# The surface energy, band gap and work function of films with (11-20) faces

Using r2SCAN calculations run in VASP 6.6.1, the surface energy, band gap and work function were determined for 9 films with (11-20) faces. The results are shown below.

```
crystal	crystal structure	film	surface energy (J/m²)	band gap (eV)	work function (eV)
Sc3S2(11-20)	R-3m	3.6 Å	1.23	0.000	3.101
PtRu(11-20)	WC type	5.5 Å	2.49	0.000	4.955
ThHg2(11-20)	P6_3/mmc	7.2 Å	1.14	0.000	4.088
ThCd2(11-20)	P6/mmm	15.1 Å	1.06	0.000	3.959
HfBe2(11-20)	P6/mmm	5.6 Å	2.68	0.000	4.379
WMoC2(11-20)	P-6m2	8.7 Å	3.76	0.000	4.502
Zr3NbC2N2(11-20)	R-3m	4.8 Å	3.22	0.000	3.059
HfTaC2(11-20)	R-3m	6.4 Å	3.66	0.000	3.691
TiAl2Co(11-20)	R3m	7.1 Å	1.43	0.000	3.837
```

Neither a rising nor a falling tendency of the work function with the surface energy can be made out in these data. At 3.76 J/m², the surface energy of WMoC2(11-20) is highest among these crystals, and at 1.06 J/m², that of ThCd2(11-20) is lowest. Separating the table into the 3 crystals that contain carbon and the rest gives mean values of the surface energy of 3.55 J/m² and 1.67 J/m² respectively.